The table lists the density, band gap and mean nearest-neighbour distance of 16 crystals of 5 elements, calculated with r2SCAN in VASP.

```
crystal         structure  density (g/cm³)  band gap (eV)  mean nearest-neighbour distance (Å)
RbCdHCO3            P-6m2             4.27            1.6                               1.7008
KMnCO3F             P-6m2             3.15            2.9                               1.7136
MgZn3Si2Ge2O12         P1             4.55            3.5                               1.7440
Al2Ga3InAs3N3        P31m             5.26            0.0                               2.1033
BaSrTaAlO6          F-43m             7.16            4.1                               2.1189
SrCaHfPbO6          F-43m             7.09            3.3                               2.2212
MgZn2CdSeS3            Cm             4.09            2.3                               2.4027
Zn2Pb2SbAsP2           P1             6.26            0.0                               2.4851
Al4In2BiAs4P         P3m1             4.76            0.0                               2.5000
AlGa3In2Sb2As4         Cm             5.25            0.3                               2.5256
Al4NiCuRhRu            Pm             7.02            0.0                               2.5268
Hg2GeSnSb3P            P1             6.70            0.0                               2.5560
ZnCuAgSnTe4           I-4             5.92            0.0                               2.6351
MgCd6Hg5Te6S6        P31m             6.09            0.0                               2.6397
AlGaInBiSb4          Aem2             5.51            0.0                               2.7556
InGeSnSb3Te8           Pm             6.31            0.0                               2.9371
```

The largest mean nearest-neighbour distance belongs to InGeSnSb3Te8 (2.9371 Å), the smallest to RbCdHCO3 (1.7008 Å). In general, the band gap falls as the mean nearest-neighbour distance rises, although not in every case. Counter to this tendency, the band gap of AlGa3In2Sb2As4 (0.3 eV) is larger than that of Al2Ga3InAs3N3 (0.0 eV), even though the mean nearest-neighbour distance of AlGa3In2Sb2As4 is larger (2.5256 Å vs 2.1033 Å). Likewise, BaSrTaAlO6 reaches a larger mean nearest-neighbour distance than RbCdHCO3, 2.1189 Å compared with 1.7008 Å, while its band gap is larger, with 4.1 eV for BaSrTaAlO6 and 1.6 eV for RbCdHCO3. These results do not establish that every crystal listed can be synthesised. Some are known only as calculated structures.